### Values of volume per atom and minimum direct gap obtained for crystals of three elements

For 10 crystals of three elements, the volume per atom and minimum direct gap were calculated with PBE+D3 using GPAW 26.7.0, and the results are given in the following table.

| crystal | volume per atom (Å³) | minimum direct gap (eV) |
|---|---|---|
| CsMgBr3 (P6_3/mmc) | 33.67 | 4.1 |
| CsAgO (Cmcm) | 30.75 | 1.5 |
| Ca2PI (R-3m) | 29.12 | 1.9 |
| Sb2TeSe2 (R-3m) | 28.67 | 0.2 |
| Ga4Se3S (P3m1) | 24.44 | 0.8 |
| Ga2SeS (P3m1) | 23.60 | 1.1 |
| Ga2AsP (P-4m2) | 22.16 | 0.9 |
| GaAlP2 (P-4m2) | 20.76 | 1.7 |
| SiPbC2 (P-4m2) | 13.90 | 1.1 |
| NaAlH4 (I4_1/a) | 11.15 | 4.8 |

Of the crystals in the table, CsMgBr3 had the largest volume per atom, at 33.67 Å³, and NaAlH4 the smallest, at 11.15 Å³. Across these crystals, the minimum direct gap varied without any evident pattern with respect to the volume per atom.